For 15 crystals of space group Pmn2_1, we calculated the minimum direct gap and formation energy with PBEsol in GPAW, and the results are collected below. The column for mean atomic mass is derived from the formula alone and is not a calculated result.

```
crystal,mean atomic mass (u),minimum direct gap (eV),formation energy (eV/atom)
NbAlO4,30.6,2.558,-2.714
ZrSiO4,30.6,2.508,-2.941
MgCdGe2O6,37.8,1.916,-1.786
OsAsP,98.7,1.042,-0.416
In2SeS,85.2,1.264,-0.508
InAlSb2,96.3,0.489,-0.088
CdSO4,34.7,3.524,-1.429
Zn2SeS,60.4,1.537,-0.737
AlCuS2,38.7,0.433,-0.749
AgSbF4,50.9,2.341,-1.778
SiPbO4,49.9,0.369,-1.621
CdAg2GeS4,66.1,0.498,-0.355
CuBiPCl,84.7,0.804,-0.229
Cd2TeSe,107.8,0.375,-0.463
FePI,71.2,0.726,-0.167
```

The formation energy ranges from −2.941 eV/atom for ZrSiO4 up to −0.088 eV/atom for InAlSb2. A higher formation energy tends to go with a higher mean atomic mass, although not in every case. This does not hold for FePI and Cd2TeSe. The formation energy of FePI is higher (−0.167 eV/atom against −0.463 eV/atom), but its mean atomic mass of 71.2 u is lower than the 107.8 u of Cd2TeSe.